**Calculated mean nearest-neighbour distance and refractive index for crystals of space group P6_3/mmc**

The table below lists mean nearest-neighbour distance and refractive index for 9 crystals of space group P6_3/mmc, all calculated with r2SCAN+D3(BJ)-ATM in the unnamed code.

<table>
<tr><th>crystal</th><th>mean nearest-neighbour distance (Å)</th><th>long-wavelength refractive index</th></tr>
<tr><td>MoS2</td><td>2.4022</td><td>3.41</td></tr>
<tr><td>AlCuSe2</td><td>2.3197</td><td>2.63</td></tr>
<tr><td>RbScO2</td><td>2.2413</td><td>1.91</td></tr>
<tr><td>AlCuS2</td><td>2.1954</td><td>2.51</td></tr>
<tr><td>LiNbO2</td><td>2.1088</td><td>2.87</td></tr>
<tr><td>YCuO2</td><td>1.9230</td><td>2.16</td></tr>
<tr><td>AlCuO2</td><td>1.8678</td><td>2.30</td></tr>
<tr><td>LiScO2</td><td>1.8485</td><td>1.86</td></tr>
<tr><td>LiO</td><td>1.7771</td><td>1.70</td></tr>
</table>

The mean nearest-neighbour distance is largest for MoS2, at 2.4022 Å, and smallest for LiO, at 1.7771 Å. Sorting by refractive index mostly sorts by mean nearest-neighbour distance as well: crystals with a higher refractive index generally show a larger mean nearest-neighbour distance. LiNbO2 goes against this: its refractive index is higher than that of RbScO2 (2.87 against 1.91), yet its mean nearest-neighbour distance is smaller (2.1088 Å against 2.2413 Å).